Calculated maximum atomic spin moment, work function and mean nearest-neighbour distance of sheets that contain tellurium

The table lists the maximum atomic spin moment, work function and mean nearest-neighbour distance of 8 sheets that contain tellurium, calculated with PBEsol in VASP.

```
crystal    max. spin moment of an atom (μB)  work function (eV)  mean nearest-neighbour distance (Å)
CuMoTeO6                               0.62               7.121                                1.857
CoBi2Te4                               0.79               4.164                                2.847
NbVTe4                                 1.06               5.060                                2.716
VSbTe2Se2                              1.22               5.045                                2.608
CrTe2                                  2.61               5.068                                2.661
CrWSn2Te6                              2.92               4.541                                2.739
CrGeTe3                                2.99               4.544                                2.584
FeBiSbTe4                              3.05               4.401                                2.893
```

Crystals with a larger mean nearest-neighbour distance mostly have a smaller work function. NbVTe4 is an exception: its mean nearest-neighbour distance is larger than that of CrGeTe3 (2.716 Å against 2.584 Å), yet its work function is larger (5.060 eV against 4.544 eV). The work function is largest for CuMoTeO6 and smallest for CoBi2Te4, at 7.121 eV and 4.164 eV.